# Summary of elastic constant C44, Debye temperature, minimum optical phonon frequency and lattice parameter c across crystals of space group P4/m

You'll find 9 crystals of space group P4/m listed below together with their elastic constant C44, Debye temperature, minimum optical phonon frequency and lattice parameter c, each calculated with PET-OMat-S using UPET 0.3.1.

| crystal | C44 (GPa) | elastic Debye temperature (K) | min. optical phonon at Γ (cm⁻¹) | c (Å) |
|---|---|---|---|---|
| Fe5Co4Pd | 105.3 | 356.46 | 96 | 2.8485 |
| HfTi5Ge4 | 98.2 | 448.45 | 99 | 3.4729 |
| Al5Rh4Ru | 111.0 | 524.00 | 129 | 3.0051 |
| HfTi5Ga4 | 93.4 | 397.16 | 86 | 3.3181 |
| Al5NiRh4 | 107.6 | 335.08 | 116 | 2.9733 |
| Al5Rh4Ir | 110.5 | 449.79 | 106 | 3.0023 |
| Al5CoRh4 | 110.5 | 490.82 | 132 | 2.9801 |
| Al5PtRh4 | 101.7 | 410.82 | 92 | 3.1691 |
| HfTi5Sn4 | 68.9 | 332.46 | 74 | 3.6330 |

On the whole, crystals with a higher Debye temperature also have a higher elastic constant C44, though not without exceptions. HfTi5Ge4 has a higher Debye temperature than Al5NiRh4 (448.45 K against 335.08 K), but its elastic constant C44, 98.2 GPa, is lower than that of Al5NiRh4, 107.6 GPa. If you take the 5 crystals that contain aluminium, their mean Debye temperature comes to 442.10 K, against 383.63 K for the remainder.